## Computed values for crystals that contain bromine: shear modulus and effective hole mass

Calculations with r2SCAN in VASP gave the shear modulus and effective hole mass of 6 crystals that contain bromine. The table below shows the results.

| crystal | structure | shear modulus (GPa) | hole mass (mₑ) |
|---|---|---|---|
| KBr | rock salt | 8.7 | 1.40 |
| AgBr | zinc blende | 2.8 | 0.64 |
| RbBrO3 | R3m | 14.8 | 2.27 |
| SrCa2AsBr3 | P4/mmm | 23.5 | 0.38 |
| Mg4AsBr5 | P-62m | 10.1 | 1.78 |
| Li4I3Br | Pm-3m | 15.7 | 0.89 |

Among these crystals, the effective hole mass is largest for RbBrO3 and smallest for SrCa2AsBr3. The values are 2.27 mₑ and 0.38 mₑ. In this table, the shear modulus and the effective hole mass show no clear relation.